The table that follows gathers 9 crystals with the half-Heusler structure that contain fluorine together with their band gap and volume per atom. The values are not measured but calculated, with r2SCAN as implemented in GPAW 26.7.0.

```
crystal  band gap (eV)  volume per atom (Å³)
PbClF             4.28                 23.31
PbHF              0.36                 16.51
MnClF             3.46                 16.21
CuClF             0.00                 14.30
HgHF              1.17                 13.42
CaHF              5.15                 13.28
YOF               6.35                 12.86
CdHF              2.72                 12.37
ZnHF              2.66                  9.69
```

I have looked for a pattern linking volume per atom and band gap in these data and found none that is clear. With a volume per atom of 13.42 Å³, HgHF is very close to CaHF at 13.28 Å³. The band gap, on the other hand, is 1.17 eV for HgHF and 5.15 eV for CaHF.